Calculations with PBE in GPAW 26.7.0 gave the effective hole mass and effective electron mass of 9 crystals that contain sulfur, which are collected in this table. The geometries used here came from an earlier relaxation with rev-vdW-DF2. Unlike the other columns, the mean atomic mass followed directly from the chemical formula.

```
crystal              hole mass (mₑ)  mean atomic mass (u)  electron mass (mₑ)
Sn4Se3S (Pm)                  0.505                 92.98                0.18
Ge2Sb2S5 (P-3m1)              0.361                 61.01                0.22
Ge2SeS (P2_1/m)               0.480                 64.07                0.26
Ge6Sn2Se5S3 (Pm)              0.340                 72.76                0.26
Ge2SeS (Pmn2_1)               0.307                 64.07                0.27
GeSnS2 (Pmc2_1)               0.731                 63.86                0.33
Sn2SbS2Br3 (Cmc2_1)           1.922                 82.88                0.35
Sc2Ge2S5 (P-3m1)              0.532                 43.94                0.38
Sn2SbS2Cl3 (Cmc2_1)           2.360                 66.21                0.44
```

Of the crystals in the table, Sn2SbS2Cl3 had the largest effective electron mass, at 0.44 mₑ, and Sn4Se3S the smallest, at 0.18 mₑ. The effective hole mass tended to follow the effective electron mass. Crystals whose effective electron mass was larger generally showed a larger effective hole mass.

The tendency did not hold for Ge2SeS (Pmn2_1) and Sn4Se3S. Ge2SeS (Pmn2_1) had an effective electron mass of 0.27 mₑ and an effective hole mass of 0.307 mₑ, while Sn4Se3S had 0.18 mₑ and 0.505 mₑ, so the larger effective electron mass came with the smaller effective hole mass. Of the crystals in the table, 4 contain selenium. Their effective electron mass averaged 0.24 mₑ, whereas the others averaged 0.34 mₑ.